# A look at the minimum direct gaps of crystals that contain sulfur

Using GPAW and HSE06@PBE, I worked out the minimum direct gaps of 6 crystals that contain sulfur. The results are gathered in the table. The atomic positions and cells had been relaxed with PBEsol before I ran these calculations. Unlike the other values, the mean atomic mass comes straight from the chemical formula.

| crystal | structure | minimum direct gap (eV) | mean atomic mass (u) |
|---|---|---|---|
| Pb3SeS2 | I4/mmm | 0.528 | 127.45 |
| Pb4Te2SeS | C2/m | 0.820 | 149.38 |
| Zn2Be2Te2SeS | P3m1 | 1.881 | 64.38 |
| Na3LiS4 | P-3m1 | 2.415 | 25.52 |
| Ba3SnS5 | I4/mcm | 2.695 | 76.78 |
| NaLiAl2S4 | C222_1 | 4.596 | 26.52 |

I see a general tendency for the mean atomic mass to be lower when the minimum direct gap is larger. It is a tendency, not a law. Pb4Te2SeS and Pb3SeS2 break the pattern. With 0.820 eV, Pb4Te2SeS has the larger minimum direct gap (against 0.528 eV for Pb3SeS2), while its mean atomic mass of 149.38 u is higher than the 127.45 u of Pb3SeS2. If I sort the table by minimum direct gap, NaLiAl2S4 comes out on top at 4.596 eV and Pb3SeS2 at the bottom at 0.528 eV. Splitting the table in two, I get a mean minimum direct gap of 1.076 eV for the 3 crystals that contain selenium and of 3.235 eV for the rest.